# Volume per atom and density of states near the Fermi level for a set of crystals of space group P6_3/mmc

Here you find 10 crystals of space group P6_3/mmc with their volume per atom and density of states near the Fermi level, all calculated with revPBE using VASP.

| crystal | volume per atom (Å³) | DOS within 0.2 eV of the Fermi level (states/eV per atom) |
|---|---|---|
| Zr2InC | 18.80 | 0.3 |
| Pt2Si3 | 16.40 | 0.3 |
| Zr2TlC | 19.01 | 0.3 |
| Zr2AlC | 17.66 | 0.3 |
| Zr2SnC | 18.41 | 0.4 |
| CaPb2 | 34.13 | 0.4 |
| Pt2Ge | 16.23 | 0.5 |
| Pd2Ge | 15.62 | 0.6 |
| Ni2Ge | 12.18 | 0.6 |
| Co2Ge | 11.76 | 1.1 |

I see a tendency for density of states near the Fermi level and volume per atom to move in opposite directions, with some exceptions. Not every pair fits. The volume per atom of CaPb2 is larger than that of Pt2Si3 (34.13 Å³ against 16.40 Å³), although the density of states near the Fermi level of CaPb2 is higher (0.4 states/eV per atom against 0.3 states/eV per atom). I split the table into the 4 crystals that contain germanium and the remaining ones. Their mean volumes per atom are 13.95 Å³ and 20.73 Å³. Along Ni2Ge 12.18 Å³, Pd2Ge 15.62 Å³, Pt2Ge 16.23 Å³ only one element is replaced, each time by the next one down the same group, and the volume per atom goes up every time.